**Memo on minimum direct gap, electron affinity and ionisation energy of films with (001) faces**

The table below lists the minimum direct gap, electron affinity and ionisation energy of 8 films with (001) faces, which I calculated with RPBE in VASP. The geometries come from an earlier relaxation with PBEsol.

| crystal | crystal structure | film | minimum direct gap (eV) | electron affinity (eV) | ionisation energy (eV) |
|---|---|---|---|---|---|
| TiO2(001) | – | 12 Å, O at the surface | 1.823 | 4.57 | 6.000 |
| SiGeO4(001) | P2_1 | 7.0 Å | 2.857 | 5.06 | 7.908 |
| BaSeS3(001) | P2_1/m | 13.6 Å | 1.199 | 3.63 | 4.830 |
| PtP2(001) | Pa-3 | 5.7 Å | 0.542 | 4.75 | 5.296 |
| Ta3N5(001) | Cmcm | 10.2 Å | 1.430 | 3.28 | 4.530 |
| Al4SiO8(001) | C2/m | 7.4 Å | 2.534 | 3.87 | 6.403 |
| Sc2TaNbO8(001) | Immm | 6.8 Å | 3.366 | 3.73 | 6.876 |
| SnO2(001) | Pa-3 | 5.1 Å | 1.230 | 5.95 | 7.146 |

- Ionisation energy and electron affinity broadly move together. Most crystals with a higher ionisation energy also have a larger electron affinity.
- An example against the trend: Sc2TaNbO8(001) has a higher ionisation energy than PtP2(001), 6.876 eV compared with 5.296 eV, and still a smaller electron affinity, 3.73 eV compared with 4.75 eV.
- I find the largest electron affinity for SnO2(001), 5.95 eV, and the smallest electron affinity for Ta3N5(001), 3.28 eV.